For 10 crystals of space group P4/mmm that contain oxygen the table gives minimum direct gaps. The numbers were calculated with WC, run in Quantum ESPRESSO 7.5. The crystal structures were relaxed beforehand with PBEsol, a different method from the one used here. The mean atomic mass is not a calculated result. It follows directly from the formula.

```
crystal,minimum direct gap (eV),mean atomic mass (u)
BaCaHf2O6,3.96,63.04
LuYSc2O6,2.48,44.98
BaCaTi2O6,2.08,36.91
NaTaSO2,1.38,53.60
HfTi2Pb3O9,1.62,69.32
KLaSn2O6,1.93,51.14
Sr2ZrHfO6,3.72,54.09
LaYSc2O6,2.54,41.37
W3MoO12,0.27,52.47
ZrHfO4,3.40,55.62
```

Plot mean atomic mass against minimum direct gap for this set and you get a scatter without an obvious trend.